Calculations with PBEsol in Quantum ESPRESSO 7.5 give the entropy at 298 K, formation energy and longitudinal speed of sound of 17 crystals of three elements, collected in the table.

```
crystal                    entropy at 298 K (J/(K·mol of atoms))  formation energy (eV/atom)  longitudinal speed of sound (km/s)
CsAu3Se2 (P-3m1)                                            52.5                      -0.390                                 1.6
CsK3I4 (Pm-3m)                                              57.6                      -1.626                                 2.3
Al2HgTe4 (I-4)                                              41.9                      -0.332                                 3.1
K2BrCl (P4/mmm)                                             45.0                      -1.874                                 3.5
K8SeS3 (Pm-3m)                                              40.4                      -1.083                                 4.0
RbLiS (P4/nmm)                                              32.8                      -1.236                                 4.0
Li2GaRh (F-43m)                                             25.8                      -0.462                                 4.9
Al2CuAg (P2/m)                                              32.9                      -0.066                                 5.0
RbZnF3 (cubic perovskite)                                   30.0                      -2.549                                 5.1
LaCuO2 (R-3m)                                               27.5                      -2.327                                 5.2
SrAgO2 (P4/mmm)                                             29.6                      -1.554                                 5.2
Sc4SbP3 (Pm-3m)                                             26.8                      -1.313                                 6.4
CoRuSi2 (P4/mmm)                                            25.9                      -0.583                                 6.9
ZrHf2B6 (R-3m)                                              13.1                      -1.085                                 7.8
NbAlO4 (C2/c)                                               14.0                      -2.859                                 8.2
Al3P2N (Cmc2_1)                                             17.9                      -0.790                                 8.5
Sc2Si2O7 (C2/m)                                             15.0                      -3.271                                 8.8
```

The entropy at 298 K spans from 13.1 J/(K·mol of atoms) for ZrHf2B6 to 57.6 J/(K·mol of atoms) for CsK3I4. Crystals with a higher entropy at 298 K tend to have a lower longitudinal speed of sound. SrAgO2 departs from this trend: its entropy at 298 K of 29.6 J/(K·mol of atoms) exceeds the 25.8 J/(K·mol of atoms) of Li2GaRh, yet its longitudinal speed of sound of 5.2 km/s is higher than the 4.9 km/s of Li2GaRh. The 3 crystals that contain potassium have a mean entropy at 298 K of 47.7 J/(K·mol of atoms), the others one of 27.6 J/(K·mol of atoms).